The table covers 13 crystals that contain oxygen. For each one it lists the density and mean nearest-neighbour distance, as calculated in UPET 0.3.1 with PET-OMat-S.

| crystal | structure | density (g/cm³) | mean nearest-neighbour distance (Å) |
|---|---|---|---|
| GaInBi2O6 | P-6m2 | 7.812 | 2.118 |
| TaCo2O4 | Imma | 7.410 | 2.008 |
| GdGa3O6 | R3 | 6.849 | 1.993 |
| BiVO4 | I4_1/a | 6.814 | 1.874 |
| SrZrVPbO6 | F-43m | 6.673 | 2.152 |
| La4Y2O9 | C2/m | 6.217 | 2.338 |
| HfV2SiO8 | I-4 | 6.054 | 1.796 |
| ZnGa2O4 | spinel | 5.890 | 2.008 |
| Ba2ZrTiO6 | Amm2 | 5.842 | 2.144 |
| MgCd2Co3O6 | Cm | 5.259 | 2.032 |
| TiO2 | P4_2/nmc | 4.348 | 1.896 |
| SrCaTi2O6 | Pmm2 | 4.303 | 2.018 |
| Si2GeO6 | C222 | 2.786 | 1.637 |

The density runs from 2.786 g/cm³ for Si2GeO6 up to 7.812 g/cm³ for GaInBi2O6. The density and the mean nearest-neighbour distance of these crystals do not follow each other in any clear way.